Below are 16 crystals that contain tantalum with their density and volume per atom, as calculated in the unnamed plane-wave code with HISS. Unlike the other columns, the mean atomic mass needs no calculation beyond the formula. Calculations like these don't tell us whether all of these crystals can actually be made, and some of them exist only on paper.

| crystal | density (g/cm³) | mean atomic mass (u) | volume per atom (Å³) |
|---|---|---|---|
| TaN (NiAs type) | 15.559 | 97.48 | 10.403 |
| Ta2V (I4/mmm) | 13.872 | 137.61 | 16.472 |
| ZrTaSi (Fmmm) | 9.646 | 100.09 | 17.230 |
| Ta2Pd5Ir5 (P2/m) | 17.587 | 154.59 | 14.596 |
| TaSi2 (Fddd) | 9.118 | 79.04 | 14.394 |
| TiTa2N (P4/nmm) | 12.534 | 105.94 | 14.036 |
| TiTaW2 (Heusler) | 15.240 | 149.12 | 16.248 |
| Y2TaN3O (Immm) | 7.406 | 59.54 | 13.350 |
| TaNbN2 (Pbcm) | 12.059 | 75.47 | 10.392 |
| TaPd (R-3m) | 14.648 | 143.69 | 16.288 |
| TaNbW2 (Heusler) | 16.045 | 160.38 | 16.598 |
| Ti6Ta (I4/mmm) | 6.364 | 66.88 | 17.450 |
| Ti2TaC3 (Immm) | 8.451 | 52.12 | 10.240 |
| TaPd (CsCl type) | 14.482 | 143.69 | 16.475 |
| Ti2TaNbAl4 (I4/mmm) | 6.104 | 59.69 | 16.238 |
| Hf6Ta2Si2GeC (C2) | 12.812 | 131.14 | 16.996 |

Of all crystals in the table, Ta2Pd5Ir5 has the highest density (17.587 g/cm³) and Ti2TaNbAl4 the lowest density (6.104 g/cm³). There is a rough trend that the density is higher where the mean atomic mass is higher. Ta2V and TaN go the other way. Although the mean atomic mass of Ta2V (137.61 u) is higher than that of TaN (97.48 u), the density of Ta2V (13.872 g/cm³) is lower than that of TaN (15.559 g/cm³). Ta2V is the less dense of the two even though its atoms are heavier. The reason is that they take up more room, with a volume per atom of 16.472 Å³ against 10.403 Å³ for TaN. Ti6Ta and Ti2TaC3 are a further case. With a mean atomic mass of 66.88 u against 52.12 u, Ti6Ta has the higher mean atomic mass, and still its density is lower: 6.364 g/cm³ for Ti6Ta, 8.451 g/cm³ for Ti2TaC3. Ti6Ta has the heavier atoms, yet it is still the less dense crystal. That comes down to volume: each atom in Ti6Ta takes up 17.450 Å³, while in Ti2TaC3 it takes up 10.240 Å³.